Crystals of three elements: Debye temperature, Young's modulus and bulk modulus

The following table collects Debye temperature, Young's modulus and bulk modulus for 7 crystals of three elements. These are calculated values, obtained with PET-OMat-S+D3(BJ) using UPET.

| crystal | elastic Debye temperature (K) | Young's modulus (GPa) | bulk modulus (GPa) |
|---|---|---|---|
| Cd4TeS3 (P-4m2) | 183 | 37.8 | 53 |
| LaInSe3 (Pnma) | 200 | 52.5 | 53 |
| LaYSe3 (Pnma) | 226 | 61.8 | 57 |
| Sr3NCl3 (Pm-3m) | 329 | 74.6 | 45 |
| BeMoO4 (F-43m) | 425 | 75.1 | 80 |
| Zr3Ge3N8 (R3) | 436 | 124.6 | 58 |
| In3BN4 (Cmc2_1) | 462 | 184.4 | 150 |

Among the crystals in the table, In3BN4 has the highest Young's modulus (184.4 GPa), and Cd4TeS3 has the lowest Young's modulus (37.8 GPa). Every crystal holds the same place whether we sort by Young's modulus or by Debye temperature. If we take the 3 crystals that contain nitrogen, their mean Young's modulus is 127.9 GPa. For the remaining crystals it is 56.8 GPa.